Computed substitution energy, maximum atomic spin moment and change in volume per atom for a set of sulfur-doped crystals that contain oxygen

Table 1 gives calculated values of substitution energy, maximum atomic spin moment and change in volume per atom for 6 sulfur-doped crystals that contain oxygen. The calculations used PBEsol and were run in the unnamed code.

```
crystal,crystal structure,defect,substitution energy (eV),max. spin moment of an atom (μB),change in volume (%)
GdTaO4,C2/c,"S-doped, cell of 24 atoms",4.12,6.9,4.7
VO2,P4_2/mnm,"S-doped, cell of 24 atoms",3.94,0.9,5.0
LiLa2FeO6,R-3,"S-doped, cell of 40 atoms",3.62,2.2,3.8
MgVO3,Cmcm,"S-doped, cell of 40 atoms",3.47,0.9,1.9
Ac2BrClO2,P4mm,"S-doped, cell of 24 atoms",2.99,0.6,0.4
Cs6Cl4O,R-3c,"S-doped, cell of 44 atoms",2.79,0.2,-0.3
```

Where the substitution energy is higher, the change in volume per atom is usually larger as well. S-doped GdTaO4 runs against this tendency when compared with S-doped VO2. Its substitution energy is higher, with 4.12 eV as opposed to 3.94 eV. Its change in volume per atom, however, is smaller, with 4.7 % as opposed to 5.0 %. The change in volume per atom ranges from −0.3 % for S-doped Cs6Cl4O to 5.0 % for S-doped VO2. The defects are neutral. Their energies refer to atoms exchanged with the pure elements.